This entry holds the band gaps of 11 crystals of space group P-6m2, as calculated with r2SCAN+D3(BJ) in GPAW 26.7.0. The structures used here come from earlier relaxations with PBE+D3(BJ). The mean atomic masses were worked out from the formulas alone.

| crystal | mean atomic mass (u) | band gap (eV) |
|---|---|---|
| AlBAs2 | 46.91 | 0.000 |
| ZnSiN2 | 30.37 | 0.000 |
| Cu2AsCl | 59.37 | 0.000 |
| B2PN | 16.65 | 0.585 |
| InTe | 121.21 | 0.600 |
| GaBAsN | 42.37 | 0.821 |
| AlBAsN | 31.68 | 0.837 |
| GaInSe2 | 85.62 | 0.842 |
| GaInSeS | 73.89 | 1.054 |
| AlGa5N6 | 38.30 | 1.873 |
| AlB7N8 | 13.42 | 2.985 |

There is no clear link between band gap and mean atomic mass in this set. With band gaps of 0.837 eV and 0.842 eV, AlBAsN and GaInSe2 are close in band gap, yet the mean atomic mass is 31.68 u for AlBAsN and 85.62 u for GaInSe2.